Results for crystals of space group R3m: density of states near the Fermi level and density

PBEsol calculations in VASP 6.6.1 gave the density of states near the Fermi level and density listed here for 10 crystals of space group R3m.

| crystal | DOS within 0.2 eV of the Fermi level (states/eV per atom) | density (g/cm³) |
|---|---|---|
| SrZrPd2As2 | 0.119 | 6.99 |
| Si3GeSnC3 | 0.139 | 4.67 |
| Ga2In2AsN3 | 0.182 | 6.35 |
| GePb | 0.236 | 7.36 |
| Cu2Ag3AuSn2 | 0.246 | 10.81 |
| InCuAg2Au | 0.291 | 11.61 |
| CoRuSi2Sb2 | 0.315 | 7.43 |
| In2B3Sb5 | 0.445 | 6.23 |
| Li4ZnIn2Co | 0.452 | 5.21 |
| AlNiAg | 0.478 | 7.68 |

Of the crystals listed, InCuAg2Au had the highest density, 11.61 g/cm³, and Si3GeSnC3 the lowest density, 4.67 g/cm³. The data gave no sign of a clear link between density and density of states near the Fermi level.